# Tabulated density of states near the Fermi level, distance to the site's neighbours and change in volume per atom of point defects in crystals that contain tantalum

Calculations with PBEsol in VASP 6.6.1 provided the density of states near the Fermi level, distance to the site's neighbours and change in volume per atom of 11 point defects in crystals that contain tantalum, which are listed in the table below.

```
crystal,crystal structure,defect,DOS within 0.4 eV of the Fermi level (states/eV per atom),mean distance to neighbours (Å),change in volume (%)
TaSi4C5,P3m1,"Ti-doped, cell of 40 atoms",0.19,2.0241,-0.572
TaNbN2,P3m1,16.7% Mo,0.25,2.1648,-0.472
ScTaC2,Pmmn,25% B,0.28,2.3039,2.725
HfTaB2,P4/mmm,"Cl-doped, cell of 32 atoms",0.28,2.4487,1.581
TaSiC2,P3m1,25% V,0.29,1.9446,-2.979
TaWMo2N4,P3m1,6.25% B,0.33,2.1865,0.654
TaNb2WO8,Cmm2,25% Sb,0.36,2.2646,3.168
TaNbC,P3m1,11.1% V,0.39,2.0917,-1.198
TaNbC2,P-6m2,"Mo-doped, cell of 32 atoms",0.40,2.1279,-0.523
Ta3Al5,P4/mmm,"Ga-doped, cell of 32 atoms",0.44,2.8317,-0.025
TaAlCo2,P4/mmm,12.5% Cu,0.69,2.6734,0.992
```

For most pairs of crystals, the one with the larger distance to the site's neighbours also has the larger change in volume per atom. One counterexample is Ga-doped Ta3Al5, whose distance to the site's neighbours of 2.8317 Å is larger than that of TaNb2WO8 with 25% Sb (2.2646 Å). Its change in volume per atom of -0.025 % is nevertheless smaller than the 3.168 % found for TaNb2WO8 with 25% Sb. The mean distance to the site's neighbours is 2.0984 Å among the 5 crystals that contain carbon and 2.4283 Å among the others. The largest distance to the site's neighbours in the table belongs to Ga-doped Ta3Al5 (2.8317 Å), the smallest to TaSiC2 with 25% V (1.9446 Å).